**Band gaps across crystals of three elements**

The band gaps in this table come from r2SCAN+rVV10 calculations in VASP and cover 11 crystals of three elements. All structures come from an earlier relaxation with r2SCAN+D3(BJ). The mean atomic mass column comes from the chemical formula alone.

```
crystal,structure,mean atomic mass (u),band gap (eV)
ZrHfS4,C2/m,66.33,1.21
Sc2Te2S,Cm,75.43,0.26
ZrPtSe4,P2/m,100.36,0.26
Ga7InSe8,P3m1,77.17,1.23
VClO,Pmmn,34.13,0.16
Mo4Se7S,P3m1,80.72,0.69
NbSn3S8,P-3m1,58.79,0.00
ZnGeSe3,R-3,74.98,0.22
TaSbC2,P6_3mc,81.68,0.00
HfMo3S8,P-6m2,60.24,0.00
In2Ge4O11,P-1,40.95,1.61
```

Between band gap and mean atomic mass there is no clear pattern in this table.